For 15 crystals of four elements, the formation energy and maximum atomic spin moment were calculated with PBE+U, using VASP. The results are gathered in the table below. The mean atomic mass follows from the formula alone, so it is not among the calculated results.

```
crystal       structure  formation energy (eV/atom)  max. spin moment of an atom (μB)  mean atomic mass (u)
GdTlAg2S3          Pnma                      -1.070                               6.9                  96.2
La3EuAl14Rh2       Imm2                      -0.532                               6.7                  57.6
BaMn2Ga2O6        I-42m                      -2.144                               4.6                  43.9
Rb2Fe2P2O9          P-1                      -2.393                               4.2                  32.6
Fe2Pb4Bi2O13       Imm2                      -1.401                               4.1                  74.6
LuMn3Ni4O12        Im-3                      -1.708                               3.9                  38.3
Rb3MnNiO4          Cmcm                      -1.536                               3.8                  48.2
Mg2Mn2CrO8       Pmn2_1                      -2.309                               3.1                  26.0
Ca6Co3RhO12         R-3                      -2.357                               3.0                  32.4
Na3Cr6Ag2O12        P-1                      -1.971                               3.0                  34.3
Sr4Co6MoO16        Fmm2                      -2.055                               3.0                  39.1
La8Cr2Ni2O17         C2                      -3.218                               2.9                  55.3
Cs2RbCo2F7         Fmmm                      -2.691                               2.8                  50.2
Ba2NiGe2O7     P2_12_12                      -2.473                               1.8                  49.2
SrHfNi2O6          R-3c                      -2.305                               1.4                  47.9
```

Among the crystals in the table, La3EuAl14Rh2 has the highest formation energy (-0.532 eV/atom), and La8Cr2Ni2O17 has the lowest formation energy (-3.218 eV/atom). If we compare the maximum atomic spin moment with the formation energy, we see a general tendency for a larger maximum atomic spin moment to come with a higher formation energy. The tendency is not without exceptions. Compare Rb2Fe2P2O9 with Na3Cr6Ag2O12: the maximum atomic spin moment of Rb2Fe2P2O9, 4.2 μB, is larger than the 3.0 μB of Na3Cr6Ag2O12, and yet the formation energy of Rb2Fe2P2O9, -2.393 eV/atom, is lower than that of Na3Cr6Ag2O12, -1.971 eV/atom.

Not every crystal in this list has necessarily been made, and calculations like these cannot show whether it can be. Some exist only on paper.